### Crystals of space group P4mm: densities

This table covers 14 crystals of space group P4mm. Its columns give the densities. The numbers come from MACE-MPA-0 calculations run in MACE 0.3.16. The column with the mean atomic mass needs no calculation. You can get it from the formula alone.

\begin{tabular}{lrr}
\hline
crystal & density (g/cm³) & mean atomic mass (u) \\
\hline
Au3Pt3Mo2 & 17.005 & 171.01 \\
Cu3Ag3Sn2 & 9.069 & 93.96 \\
SnPbO3 & 8.693 & 74.78 \\
TiFe2Pd & 8.052 & 66.49 \\
NaLiFe2Bi2 & 6.912 & 93.26 \\
Ba2VBiN4 & 6.770 & 73.83 \\
Al5Ni3CuRu & 6.277 & 47.56 \\
LaZn2AsC & 6.179 & 71.32 \\
Ge2Sn2TeO & 6.173 & 87.71 \\
KLaScTaO6 & 6.090 & 49.99 \\
La2Zn4AsPC2 & 5.940 & 66.93 \\
BaZrTiSnO6 & 5.549 & 49.11 \\
KNbO3 & 4.351 & 36.00 \\
YSc4BN6 & 4.293 & 30.30 \\
\hline
\end{tabular}

Which crystal has the highest density? The answer is Au3Pt3Mo2, with 17.005 g/cm³. The lowest density is found for YSc4BN6, with 4.293 g/cm³. A pattern appears when we sort by density. As the density becomes higher, the mean atomic mass mostly becomes higher. Some crystals may break the pattern. Here is one exception. The density of TiFe2Pd is 8.052 g/cm³, and that of Ge2Sn2TeO is 6.173 g/cm³. So TiFe2Pd has the higher density. But the mean atomic mass of TiFe2Pd is lower: 66.49 u, compared with 87.71 u for Ge2Sn2TeO. At first this result may look odd. The atoms of Ge2Sn2TeO are heavier, but Ge2Sn2TeO is less dense than TiFe2Pd. The explanation is the volume per atom: 23.594 Å³ for Ge2Sn2TeO and 13.712 Å³ for TiFe2Pd. Density is mean atomic mass over volume per atom. So the extra room in Ge2Sn2TeO accounts for its lower density. Al5Ni3CuRu and La2Zn4AsPC2 give a further exception. Look first at the density. Al5Ni3CuRu has 6.277 g/cm³, and La2Zn4AsPC2 has 5.940 g/cm³. Now look at the mean atomic mass. Al5Ni3CuRu has 47.56 u, and La2Zn4AsPC2 has 66.93 u. So the mean atomic mass of Al5Ni3CuRu is lower, even though its density is higher. The atoms of La2Zn4AsPC2 are heavier than those of Al5Ni3CuRu. Even so, La2Zn4AsPC2 is the less dense crystal. The reason is the room its atoms take up. The volume per atom is 18.708 Å³ for La2Zn4AsPC2 and 12.582 Å³ for Al5Ni3CuRu. Density is mean atomic mass divided by volume per atom, so the larger volume decides it.